## Films with (001) faces: minimum direct gap and electron affinity

Here are 10 films with (001) faces. For each I give the minimum direct gap and electron affinity as I calculated them at the PBE level with CP2K. Before these calculations I had relaxed the crystal structures with PBEsol.

| crystal | crystal structure | film | minimum direct gap (eV) | electron affinity (eV) |
|---|---|---|---|---|
| NbNO(001) | P2_1/c | 10.2 Å | 1.61 | 5.20 |
| AlGaO3(001) | C2/m | 11.1 Å | 1.91 | 4.89 |
| Si(001) | diamond | 10.9 Å, H-capped | 1.25 | 3.78 |
| AlGaCu2O4(001) | Pnnm | 7.3 Å | 0.86 | 3.75 |
| ScNbO4(001) | P2/c | 7.6 Å | 2.77 | 3.74 |
| SnF2(001) | P4_12_12 | 10.3 Å | 2.93 | 2.54 |
| LaScO3(001) | Pnma | 5.6 Å | 3.44 | 2.07 |
| Na2S(001) | Pnma | 16.6 Å | 1.95 | 2.02 |
| MgZr2O5(001) | Cmcm | 5.2 Å | 3.84 | 1.90 |
| RbCl(001) | rock salt | 13.1 Å | 4.82 | 1.14 |

There is a loose tendency for crystals with a larger electron affinity to have a smaller minimum direct gap. I'd point out NbNO(001) and AlGaCu2O4(001) as a counterexample. NbNO(001) has an electron affinity of 5.20 eV and AlGaCu2O4(001) one of 3.75 eV, while their minimum direct gaps are 1.61 eV and 0.86 eV, so the minimum direct gap of NbNO(001) is larger. The minimum direct gap ranges from 0.86 eV for AlGaCu2O4(001) up to 4.82 eV for RbCl(001).